Crystals of space group Imm2: product of resistivity and mean free path and volume per atom

For 6 crystals of space group Imm2, the product of resistivity and mean free path and volume per atom were calculated with r2SCAN, using the unnamed plane-wave code, and are listed in the table.

```
crystal   resistivity × mean free path (×10⁻¹⁶ Ω m²)  volume per atom (Å³)
ZrTiMoN3                                      11.669                  10.5
WMoC2                                         21.192                  10.4
ZrMo2CN2                                      11.032                  11.1
TiTaWC3                                        8.254                  10.5
TaWC2                                         10.124                  10.9
Ti2VMoN2                                      15.266                  11.9
```

The largest volume per atom in the table belongs to Ti2VMoN2, at 11.9 Å³, and the smallest to WMoC2, at 10.4 Å³. Across these entries, the product of resistivity and mean free path and the volume per atom vary without an evident pattern between them. The 3 crystals that contain tungsten have a mean volume per atom of 10.6 Å³, while the others have a mean of 11.2 Å³.